### Poisson's ratio and volume per atom across crystals that contain niobium

UPET calculations with PET-MAD-S 1.6 gave the Poisson's ratio and volume per atom of the 15 crystals that contain niobium set out in the table.

| crystal | structure | Poisson's ratio | volume per atom (Å³) |
|---|---|---|---|
| Hf2TaNbN4 | P-6m2 | 0.1996 | 11.012 |
| TaNbAsN | Cm | 0.2290 | 13.972 |
| TaNbN2 | P-3m1 | 0.2148 | 10.650 |
| TaNb3Si3Ge | Pm | 0.3173 | 16.349 |
| TaNb6 | I4/mmm | 0.4471 | 18.222 |
| Ti3NbN4 | P4/mmm | 0.2910 | 9.874 |
| Nb3WO8 | P2/m | 0.3409 | 11.576 |
| TaNb | Cmmm | 0.4095 | 18.235 |
| NbAlC | R3m | 0.2692 | 12.675 |
| TaNbN2 | Imm2 | 0.1928 | 10.818 |
| Hf2TiTaNbC5 | Imm2 | 0.2136 | 11.451 |
| TaNb4VN6 | P-62m | 0.1965 | 10.577 |
| TaNb2C3 | Cm | 0.3402 | 11.644 |
| Zr2Hf2NbC3N2 | Imm2 | 0.2164 | 12.132 |
| NbN | NiAs type | 0.1982 | 10.717 |

By and large, the volume per atom rises with the Poisson's ratio. Crystals whose Poisson's ratio is higher tend to have a volume per atom that is larger. It does not hold for Ti3NbN4 against Hf2TaNbN4: Poisson's ratio 0.2910 against 0.1996, but volume per atom 9.874 Å³ against 11.012 Å³, so the volume per atom of Ti3NbN4 is smaller. Not all of these crystals need exist outside calculations. Some are purely hypothetical, and these results say nothing about whether they can be made.